Maximum zone-centre phonon frequency without LO shift and Young's modulus for a set of crystals that contain lanthanum

For 13 crystals that contain lanthanum, the maximum zone-centre phonon frequency without LO shift and Young's modulus were calculated with PBEsol using VASP. The results are collected in the following table.

\begin{tabular}{lrrr}
\hline
crystal & structure & max. phonon at Γ, no LO shift (cm⁻¹) & Young's modulus (GPa) \\
\hline
LaScAl2O6 & P4/mmm & 804.92 & 318.8 \\
LiLa2TaO6 & P2\_1/c & 726.13 & 141.6 \\
LaN & P6\_3/mmc & 316.26 & 59.3 \\
LaTeF & P4/nmm & 261.58 & 98.1 \\
LaYSi & I4/mmm & 257.20 & 56.2 \\
LaMg7 & P4/mmm & 239.87 & 58.6 \\
CsLaS2 & R-3m & 238.92 & 55.8 \\
LaGaRu & P4/nmm & 235.79 & 59.8 \\
LaPtSb & P-6m2 & 189.91 & 87.6 \\
LaCuSb2 & P4/nmm & 178.75 & 90.6 \\
NaLaTe2 & R-3m & 153.97 & 40.8 \\
La2I3Br3 & P-6 & 144.66 & 37.7 \\
LaAlHg2 & Heusler & 139.01 & 20.7 \\
\hline
\end{tabular}

Of the crystals in the table, LaScAl2O6 has the highest maximum zone-centre phonon frequency without LO shift (804.92 cm⁻¹) and LaAlHg2 the lowest (139.01 cm⁻¹). A higher maximum zone-centre phonon frequency without LO shift generally goes together with a higher Young's modulus in this table. LaYSi and LaCuSb2 run against this tendency. LaYSi has the higher maximum zone-centre phonon frequency without LO shift of the two (257.20 cm⁻¹ against 178.75 cm⁻¹), yet its Young's modulus is lower (56.2 GPa against 90.6 GPa). Another exception concerns LaMg7 and LaPtSb. Of the two, LaMg7 has the higher maximum zone-centre phonon frequency without LO shift, 239.87 cm⁻¹ as opposed to 189.91 cm⁻¹. Its Young's modulus, however, is lower than that of LaPtSb, at 58.6 GPa against 87.6 GPa.